**Crystals of space group I4/mmm: formation energy and elastic constant C33**

Using SevenNet-0 in SevenNet 0.13.0, we calculated the formation energy and elastic constant C33 of 13 crystals of space group I4/mmm, and the results are listed below.

| crystal | formation energy (eV/atom) | C33 (GPa) |
|---|---|---|
| CaZn2O3 | -1.84 | 242.83 |
| Al2NiPt | -0.83 | 170.22 |
| Nb4CN2 | -0.79 | 351.53 |
| Nb2Se5 | -0.38 | 46.77 |
| Al2Mo | -0.35 | 231.73 |
| Nb2Au3 | -0.16 | 217.11 |
| Ta2CuRh | -0.11 | 258.40 |
| Nb2W3 | -0.09 | 293.41 |
| In2Ni | -0.08 | 88.22 |
| CrBe12 | -0.08 | 233.25 |
| Cd4Ag5 | -0.06 | 88.35 |
| FeNi2 | 0.00 | 176.73 |
| Pt2Ru3 | 0.08 | 294.34 |

For formation energy, the extremes are Pt2Ru3 (0.08 eV/atom), with the highest value, and CaZn2O3 (-1.84 eV/atom), with the lowest value. Knowing the elastic constant C33 of a crystal in this set tells you little about its formation energy.